### Minimum direct gap and ionisation energy of single layers

The table below lists minimum direct gap and ionisation energy for 13 single layers. All values are calculated, using PBEsol+D3(BJ) in GPAW 26.7.0. Before these runs, the structures were relaxed with a different method, r2SCAN+D3(BJ).

| crystal | minimum direct gap (eV) | ionisation energy (eV) |
|---|---|---|
| Sb2Te2Se | 0.822 | 5.1 |
| Bi2Te3 | 1.223 | 5.4 |
| Bi2Se3 | 1.263 | 5.8 |
| AuBr | 1.982 | 5.3 |
| GeAsSe | 1.998 | 5.4 |
| GaSe | 2.126 | 5.6 |
| MgZnI4 | 2.570 | 6.3 |
| CdI2 | 2.623 | 6.3 |
| BiBr3 | 3.045 | 7.2 |
| SbAsO4 | 3.820 | 6.5 |
| Ge3Sb2O9 | 4.165 | 6.4 |
| AsPO4 | 4.429 | 8.3 |
| CaMg2Cl6 | 5.495 | 8.4 |

The minimum direct gap ranges from 0.822 eV for Sb2Te2Se to 5.495 eV for CaMg2Cl6. Crystals with a larger minimum direct gap mostly have a higher ionisation energy as well. It's a tendency, not a rule.

GeAsSe and Bi2Se3 go against this. GeAsSe has the larger minimum direct gap of the two (1.998 eV against 1.263 eV), but its ionisation energy is lower: 5.4 eV against 5.8 eV. Group the crystals by whether they contain oxygen. The 3 that do have a mean minimum direct gap of 4.138 eV. The others come to 2.315 eV.